The table below lists the distance to the site's neighbours and maximum atomic spin moment of 10 point defects in crystals that contain phosphorus, calculated with r2SCAN in the unnamed plane-wave code.

\begin{tabular}{lrrrr}
\hline
crystal & crystal structure & defect & mean distance to neighbours (Å) & max. spin moment of an atom (μB) \\
\hline
CdGeP2 & I-42d & Co-doped, cell of 32 atoms & 2.1752 & 1.008 \\
ZnSnP2 & I-42d & Ni-doped, cell of 40 atoms & 2.2417 & 0.985 \\
Al6As3P2N & P31m & Er-doped, cell of 36 atoms & 2.2677 & 2.915 \\
RuP2 & Pnnm & 25\% Co & 2.3066 & 0.745 \\
InP & zinc blende & Ti-doped, cell of 32 atoms & 2.4491 & 0.777 \\
Na4HgP2 & R-3m & Ge-doped, cell of 28 atoms & 2.4834 & 0.191 \\
NiMoP2 & P6\_3/mmc & Mn-doped, cell of 32 atoms & 2.4943 & 2.591 \\
GaP & zinc blende & Zr-doped, cell of 32 atoms & 2.5231 & 0.419 \\
AlGa3As2P2 & Cm & Pb-doped, cell of 32 atoms & 2.7041 & 0.108 \\
CdSiP2 & I-42d & Bi-doped, cell of 40 atoms & 2.7676 & 0.188 \\
\hline
\end{tabular}

- The distance to the site's neighbours and the maximum atomic spin moment tend to run in opposite directions: where the distance to the site's neighbours is larger, the maximum atomic spin moment is usually smaller.
- Compare Mn-doped NiMoP2 and RuP2 with 25% Co: the distance to the site's neighbours is 2.4943 Å for Mn-doped NiMoP2 and 2.3066 Å for RuP2 with 25% Co, so Mn-doped NiMoP2 has the larger distance to the site's neighbours. Its maximum atomic spin moment, however, is larger: 2.591 μB against 0.745 μB.
- Likewise, Er-doped Al6As3P2N has a larger distance to the site's neighbours than Co-doped CdGeP2, 2.2677 Å against 2.1752 Å, while the maximum atomic spin moment of Er-doped Al6As3P2N is larger than that of Co-doped CdGeP2, 2.915 μB against 1.008 μB.
- The distance to the site's neighbours is largest for Bi-doped CdSiP2 and smallest for Co-doped CdGeP2, at 2.7676 Å and 2.1752 Å respectively.
- With distance to the site's neighbours values of 2.4834 Å and 2.4943 Å, Ge-doped Na4HgP2 and Mn-doped NiMoP2 are almost equal in this respect. Their maximum atomic spin moments, 0.191 μB and 2.591 μB, differ clearly.